### Crystals that contain selenium: calculated maximum zone-centre phonon frequency without LO shift, minimum optical phonon frequency and minimum direct gap

For 7 crystals that contain selenium I calculated the maximum zone-centre phonon frequency without LO shift, minimum optical phonon frequency and minimum direct gap with LDA, running the calculations in VASP. The results are in the table that follows.

```
crystal     structure  max. phonon at Γ, no LO shift (cm⁻¹)  min. optical phonon at Γ (cm⁻¹)  minimum direct gap (eV)
BaSeS              Cc                                   332                            57.78                     0.95
CaSeS              Cc                                   326                            68.76                     0.71
Be3CdSe3S         R3m                                   545                            85.73                     2.47
Sc2ZnSe2S2       Cmm2                                   364                            35.48                     1.90
GaInSeS         P-6m2                                   325                            20.21                     0.62
SrSeS              Cc                                   324                            68.12                     0.83
Cd3SeS2          P3m1                                   301                            35.94                     0.58
```

Crystals with a higher maximum zone-centre phonon frequency without LO shift mostly have a larger minimum direct gap as well. Compare CaSeS with SrSeS. Although CaSeS has the higher maximum zone-centre phonon frequency without LO shift, 326 cm⁻¹ against 324 cm⁻¹, its minimum direct gap of 0.71 eV is smaller than that of SrSeS, 0.83 eV. The series CaSeS 326 cm⁻¹, SrSeS 324 cm⁻¹, BaSeS 332 cm⁻¹ differs in a single element, taken from successive rows of one group, yet the maximum zone-centre phonon frequency without LO shift does not move steadily one way. Whether all of these crystals can be made is not something these calculations reveal, and some exist only on paper.